The table lists the band gaps of 10 crystals of four elements, as calculated with HSE03 in VASP 6.6.1. Before the present calculations, all structures had been relaxed using PBE+D3(BJ). The column of mean atomic mass is taken from the formulae and does not depend on the calculations.

\begin{tabular}{lrr}
\hline
crystal & mean atomic mass (u) & band gap (eV) \\
\hline
Hf3PtSe5S3 (P3m1) & 102 & 0.5 \\
PtMoTeSe3 (P3m1) & 109 & 0.0 \\
Ti3SnN4Cl4 (Cmm2) & 38 & 2.1 \\
Al2B2PN3 (P-6m2) & 19 & 1.2 \\
Hf3SnSe5S3 (P3m1) & 95 & 1.0 \\
WMoSe2S2 (Cm) & 84 & 1.1 \\
WMo3Se2S6 (P3m1) & 68 & 0.8 \\
BiSb3Te3Se3 (Cm) & 119 & 0.3 \\
Na2CuBr2Cl (P3m1) & 51 & 3.2 \\
WMoSe3S (P3m1) & 91 & 1.0 \\
\hline
\end{tabular}

The band gap ranges from 0.0 eV for PtMoTeSe3 to 3.2 eV for Na2CuBr2Cl. In most cases, the mean atomic mass is lower where the band gap is larger. The tendency is not followed by Na2CuBr2Cl and Al2B2PN3. Although the band gap of Na2CuBr2Cl is larger (3.2 eV against 1.2 eV), its mean atomic mass is higher than that of Al2B2PN3 (51 u against 19 u). A mean band gap of 0.7 eV is found for the 7 crystals that contain selenium. The others average 2.2 eV.